### Crystals that contain gallium: transverse speed of sound and elastic constant C44

The table lists 13 crystals that contain gallium with their transverse speed of sound and elastic constant C44, calculated with PET-MAD-S 1.6 in UPET 0.3.1.

\begin{tabular}{lrr}
\hline
crystal & transverse speed of sound (km/s) & C44 (GPa) \\
\hline
Ga2InHg3C3 (P-62m) & 1.93 & 16.01 \\
Sc3GaC (Pm-3m) & 4.73 & 80.26 \\
Al5GaN6 (P31m) & 5.72 & 112.45 \\
YGaN2 (P4/mmm) & 4.40 & 113.68 \\
YAl2GaN4 (P-42m) & 3.98 & 92.73 \\
AlGaAu (half-Heusler) & 1.77 & 40.00 \\
Y4AlGa3N8 (P-4) & 3.29 & 81.44 \\
AlGa2SbP2 (P3m1) & 3.06 & 36.23 \\
GaIn3Sb4 (P-43m) & 1.97 & 28.68 \\
Ga3In2SbAs4 (R3m) & 2.36 & 27.99 \\
Zr2GaSb3 (P-4m2) & 2.61 & 49.48 \\
Zr10AlGaSi6 (P-31m) & 3.59 & 70.15 \\
ScAl2GaN4 (P3m1) & 4.43 & 54.40 \\
\hline
\end{tabular}

A tendency is seen for the transverse speed of sound to be higher in crystals whose elastic constant C44 is higher. Against the tendency, the transverse speed of sound of AlGaAu is lower than that of Ga3In2SbAs4 (1.77 km/s against 2.36 km/s), although AlGaAu has the higher elastic constant C44 (40.00 GPa against 27.99 GPa). Elastic constant C44: maximum for YGaN2 (113.68 GPa), minimum for Ga2InHg3C3 (16.01 GPa). A mean elastic constant C44 of 24.23 GPa is found for the 3 crystals that contain indium, against 73.08 GPa for the rest.